This table reports calculated maximum shift of a host atom and outward shift of the neighbours for 17 antimony vacancies. The calculations used PBEsol in VASP 6.6.1.

| crystal | crystal structure | defect | max. shift of a host atom (Å) | mean outward shift of neighbours (Å) |
|---|---|---|---|---|
| K3Au3Sb2 | R-3m | Sb vacancy, cell of 31 atoms | 0.408 | 0.116 |
| Sr2AlSbO6 | Fm-3m | Sb vacancy, cell of 39 atoms | 0.244 | 0.094 |
| SrCu2Sb2 | P4/nmm | Sb vacancy (4-fold site), cell of 29 atoms | 0.153 | 0.086 |
| CdSbS2Br | C2/m | Sb vacancy, cell of 29 atoms | 0.761 | 0.064 |
| Sb2TeSe2 | – | Sb vacancy, sheet, cell of 34 atoms | 0.212 | 0.025 |
| K3Sb | Fm-3m | Sb vacancy, cell of 31 atoms | 0.302 | −0.038 |
| Sb4Te5Se | – | Sb vacancy (next to 1 Se and 5 Te), sheet, cell of 19 atoms | 1.377 | −0.051 |
| Cu4SbAs | P4mm | Sb vacancy, cell of 23 atoms | 0.112 | −0.070 |
| In3SbP2 | P3m1 | Sb vacancy, cell of 23 atoms | 0.487 | −0.247 |
| Al3SbAs2 | Imm2 | Sb vacancy, cell of 29 atoms | 0.671 | −0.286 |
| Al2Ga2Sb3P | P-4m2 | Sb vacancy (next to 2 Al and 2 Ga), cell of 31 atoms | 0.531 | −0.315 |
| In4SbAs3 | P-43m | Sb vacancy, cell of 31 atoms | 0.395 | −0.395 |
| Ga5InSb4As2 | P3m1 | Sb vacancy (site 4 of 4), cell of 35 atoms | 0.590 | −0.405 |
| Ga4InSb5 | R3m | Sb vacancy (site 1 of 5), cell of 29 atoms | 0.895 | −0.498 |
| GaAlSb2 | P3m1 | Sb vacancy (site 2 of 6), cell of 35 atoms | 0.959 | −0.572 |
| Al4InSb5 | R3m | Sb vacancy (site 3 of 5), cell of 29 atoms | 2.830 | −0.675 |
| BSb | – | Sb vacancy, sheet, cell of 31 atoms | 2.854 | −1.146 |

- The maximum shift of a host atom of the Sb vacancy in BSb, 2.854 Å, is the largest maximum shift of a host atom in the set. At the other end lies the Sb vacancy in Cu4SbAs, with 0.112 Å.
- The data show a tendency for the outward shift of the neighbours to be smaller in crystals whose maximum shift of a host atom is larger.
- The Sb vacancy in K3Au3Sb2 and the Sb vacancy in Cu4SbAs run counter to this trend. The maximum shift of a host atom is 0.408 Å for the Sb vacancy in K3Au3Sb2 and 0.112 Å for the Sb vacancy in Cu4SbAs, whereas the outward shift of the neighbours is 0.116 Å and −0.070 Å, so that the outward shift of the neighbours of the Sb vacancy in K3Au3Sb2 is larger despite its larger maximum shift of a host atom.
- The Sb vacancy in CdSbS2Br and the Sb vacancy in In4SbAs3 do not follow the tendency either. The maximum shift of a host atom of the Sb vacancy in CdSbS2Br (0.761 Å) is larger than that of the Sb vacancy in In4SbAs3 (0.395 Å), and the outward shift of the neighbours of the Sb vacancy in CdSbS2Br (0.064 Å) is nevertheless larger than that of the Sb vacancy in In4SbAs3 (−0.395 Å).